**Calculated mean nearest-neighbour distance, minimum optical phonon frequency, maximum zone-centre phonon frequency without LO shift and formation energy for crystals of four elements**

For this part of the report we calculated the mean nearest-neighbour distance, minimum optical phonon frequency, maximum zone-centre phonon frequency without LO shift and formation energy of 14 crystals of four elements using MACE-MPA-0 in MACE 0.3.16, and the results are collected in the table.

| crystal | structure | mean nearest-neighbour distance (Å) | min. optical phonon at Γ (cm⁻¹) | max. phonon at Γ, no LO shift (cm⁻¹) | formation energy (eV/atom) |
|---|---|---|---|---|---|
| MnAlFeAu | F-43m | 2.634 | 142 | 270.9 | −0.11 |
| Ni5Ru2Si2Ge2 | P3m1 | 2.361 | 45 | 366.0 | −0.27 |
| Al2NiCuRu | I4mm | 2.480 | 135 | 333.9 | −0.29 |
| Ta2VMoC4 | C2/m | 2.159 | 63 | 651.8 | −0.41 |
| HfTi2TaSi4 | Pmmm | 2.600 | −82 | 371.2 | −0.43 |
| Ti2NiWSi4 | Pm | 2.408 | 102 | 421.9 | −0.46 |
| La2AgIrSb2 | R3m | 2.799 | 44 | 138.4 | −0.77 |
| Hf2Ti3NbC6 | C2/m | 2.219 | 126 | 690.3 | −0.86 |
| Mg2Cd2SeS3 | P3m1 | 2.531 | 35 | 342.2 | −0.99 |
| Na2Nb2Te3O3 | R3m | 2.498 | −73 | 390.0 | −1.32 |
| NbAlPb2O6 | Amm2 | 2.042 | 38 | 648.9 | −2.24 |
| LaAl2BiO6 | I-42m | 2.042 | −120 | 711.2 | −2.83 |
| BaCaNb2O6 | Fm-3m | 2.217 | −152 | 680.7 | −2.85 |
| RbLaZr2O6 | Amm2 | 2.207 | −36 | 750.2 | −3.29 |

When we compare the maximum zone-centre phonon frequency without LO shift with the mean nearest-neighbour distance, we see that a higher maximum zone-centre phonon frequency without LO shift usually comes with a smaller mean nearest-neighbour distance. One case that goes against this is HfTi2TaSi4 compared with Al2NiCuRu. With a maximum zone-centre phonon frequency without LO shift of 371.2 cm⁻¹ against 333.9 cm⁻¹, HfTi2TaSi4 has the higher maximum zone-centre phonon frequency without LO shift, but its mean nearest-neighbour distance of 2.600 Å is larger than the 2.480 Å of Al2NiCuRu. Hf2Ti3NbC6 compared with NbAlPb2O6 does not follow the tendency either. With 690.3 cm⁻¹ against 648.9 cm⁻¹, Hf2Ti3NbC6 has the higher maximum zone-centre phonon frequency without LO shift, yet Hf2Ti3NbC6 has a mean nearest-neighbour distance of 2.219 Å, which is larger than the 2.042 Å we got for NbAlPb2O6.

Negative entries in this phonon table are imaginary frequencies written with a minus sign. They show that the structure isn't stable as it is.